**Calculated volume per atom, density of states near the Fermi level and density for crystals of space group P-6m2**

This table holds volume per atom, density of states near the Fermi level and density for 12 crystals of space group P-6m2. The values come from WC calculations run in Quantum ESPRESSO 7.5.

```
crystal	volume per atom (Å³)	DOS within 0.2 eV of the Fermi level (states/eV per atom)	density (g/cm³)
TaWCN	10.609	0.179	15.3
TaWC2	10.842	0.415	14.9
PtRu7	13.668	0.852	13.7
RhRu7	13.466	0.816	12.5
WMoC2	10.301	0.170	12.2
NbWC2	10.854	0.436	11.5
ZrHfN2	11.653	0.261	10.6
TiWC2	10.426	0.521	10.2
Co2CuAg	12.452	1.030	9.6
TaVCN	11.543	0.482	9.3
AlCo2Ag	12.775	1.208	8.2
AlCo2Cu	11.396	1.183	7.6
```

- No crystal here exceeds the volume per atom of PtRu7, which is 13.668 Å³, and none falls below that of WMoC2, which is 10.301 Å³.
- The volume per atom and the density of states near the Fermi level tend to rise together: a larger volume per atom usually comes with a higher density of states near the Fermi level.
- An exception appears with ZrHfN2 (volume per atom 11.653 Å³, density of states near the Fermi level 0.261 states/eV per atom) and TiWC2 (volume per atom 10.426 Å³, density of states near the Fermi level 0.521 states/eV per atom): the crystal with the larger volume per atom, ZrHfN2, has the lower density of states near the Fermi level.
- Averaged over the 5 crystals that contain tungsten, the volume per atom is 10.606 Å³, against 12.422 Å³ for the rest.